**Density, mean nearest-neighbour distance and net spin moment per atom of crystals that contain selenium**

Shown below are 6 crystals that contain selenium with their density, mean nearest-neighbour distance and net spin moment per atom. All values were calculated with PBEsol using VASP.

<table>
<tr><th>crystal</th><th>structure</th><th>density (g/cm³)</th><th>mean nearest-neighbour distance (Å)</th><th>net moment per atom (μB)</th></tr>
<tr><td>NaFeSe2</td><td>P4_12_12</td><td>4.1</td><td>2.4570</td><td>0.0</td></tr>
<tr><td>VCuSeO</td><td>Pmm2</td><td>6.0</td><td>2.0428</td><td>0.4</td></tr>
<tr><td>FeSe3C</td><td>R-3c</td><td>6.3</td><td>1.9712</td><td>0.3</td></tr>
<tr><td>Cr3Te2Se</td><td>P-6m2</td><td>6.5</td><td>2.7237</td><td>2.0</td></tr>
<tr><td>Eu2SeS</td><td>P4/mmm</td><td>6.9</td><td>2.9215</td><td>3.5</td></tr>
<tr><td>Fe4Te3Se</td><td>P-6m2</td><td>8.5</td><td>2.5059</td><td>0.8</td></tr>
</table>

The mean nearest-neighbour distance generally follows the net spin moment per atom. A larger net spin moment per atom usually comes with a larger mean nearest-neighbour distance, though not in every case. One counterexample is VCuSeO, whose net spin moment per atom of 0.4 μB is larger than that of NaFeSe2 (0.0 μB), although its mean nearest-neighbour distance, 2.0428 Å, is smaller than the 2.4570 Å of NaFeSe2. The mean nearest-neighbour distance ranges from 1.9712 Å for FeSe3C to 2.9215 Å for Eu2SeS.